Table of basal-plane Drude plasma energy, volume per atom and basal-plane product of resistivity and mean free path for 9 crystals of three elements. The calculations were done in the unnamed code with PBEsol.

| crystal | basal-plane Drude plasma energy (eV) | volume per atom (Å³) | basal-plane product of resistivity and mean free path (×10⁻¹⁶ Ω m²) |
|---|---|---|---|
| LuAuGe (P6_3mc) | 1.9 | 19.46 | 67.92 |
| BaAg2As2 (I4/mmm) | 2.8 | 22.54 | 33.10 |
| TiVGe2 (P4/mmm) | 3.0 | 15.98 | 14.05 |
| LaRh2Si2 (I4/mmm) | 3.4 | 17.14 | 17.13 |
| TiVGe (I4/mmm) | 4.0 | 14.64 | 13.22 |
| Ti2AlRu (P3m1) | 4.1 | 15.41 | 9.33 |
| TiNbCu2 (P-6m2) | 4.6 | 14.34 | 8.38 |
| In3NiPd (P3m1) | 5.7 | 18.49 | 13.00 |
| InAu2Pd (P3m1) | 6.3 | 17.49 | 10.21 |

- There is a general tendency for a larger basal-plane product of resistivity and mean free path to come with a larger volume per atom.
- Compare TiVGe2 with In3NiPd: basal-plane product of resistivity and mean free path is 14.05 ×10⁻¹⁶ Ω m² and 13.00 ×10⁻¹⁶ Ω m², volume per atom is 15.98 Å³ and 18.49 Å³. So TiVGe2 has the larger basal-plane product of resistivity and mean free path but the smaller volume per atom.
- TiVGe also goes against the trend when compared with InAu2Pd. It has the larger basal-plane product of resistivity and mean free path, 13.22 ×10⁻¹⁶ Ω m² to 10.21 ×10⁻¹⁶ Ω m², and still its volume per atom of 14.64 Å³ is smaller than the 17.49 Å³ found for InAu2Pd.